## Calculated formation energy, density and mean nearest-neighbour distance for crystals that contain tungsten

Here we look at 7 crystals that contain tungsten. Their formation energy, density and mean nearest-neighbour distance were calculated with r2SCAN, using the unnamed code, and are given in the table. The mean atomic mass in the table is not a calculated result, since it follows directly from the formula.

```
crystal    structure  formation energy (eV/atom)  density (g/cm³)  mean nearest-neighbour distance (Å)  mean atomic mass (u)
NbW2       CdI2 type                      -0.058           15.486                               2.7708                   154
TiTaW           Imma                      -0.005           13.452                               2.7502                   138
WMo             Imma                      -0.005           14.725                               2.7352                   140
Zr2Cr2ReW       C2/m                      -0.091           11.024                               2.7294                   109
AlWSe4          C2/m                      -0.529            6.703                               2.4506                    88
Cr2W3MoN6         R3                      -0.356           12.234                               2.1105                    70
Li3W4O12       Im-3m                      -2.252            6.937                               2.0422                    50
```

In general, the formation energy and the mean nearest-neighbour distance go up together, although not in every case. WMo and NbW2 depart from this pattern. The formation energy is higher for WMo (-0.005 eV/atom) than for NbW2 (-0.058 eV/atom), yet the mean nearest-neighbour distance of WMo, at 2.7352 Å, is smaller than the 2.7708 Å found for NbW2.